The distance to the site's neighbours and substitution energy of 9 phosphorus-doped crystals in this table come from r2SCAN calculations in VASP.

```
crystal   crystal structure                     defect  mean distance to neighbours (Å)  substitution energy (eV)
TaWN2                 P-6m2  P-doped, cell of 36 atoms                            2.353                     1.951
Cd3Se2S               P-3m1  P-doped, cell of 24 atoms                            2.717                     2.209
Tl5Te3               I4/mcm  P-doped, cell of 32 atoms                            3.439                     1.848
SiGe5                  P3m1  P-doped, cell of 36 atoms                            2.432                     0.561
Zr2HfCN2               P3m1  P-doped, cell of 24 atoms                            2.461                     3.094
Si9Ge                   I-4  P-doped, cell of 30 atoms                            2.335                     0.305
MoSiC2               P6_3mc  P-doped, cell of 32 atoms                            2.372                    −1.029
In2SbAs               I-42d  P-doped, cell of 32 atoms                            2.591                     0.119
TiMoN2                P-3m1  P-doped, cell of 36 atoms                            2.302                     3.115
```

In this table the distance to the site's neighbours and the substitution energy show no clear relation. Among the 3 crystals that contain silicon, the mean substitution energy is −0.054 eV. Among the others it is 2.056 eV.

Defect energies are for neutral defects, with atoms exchanged with the pure elements.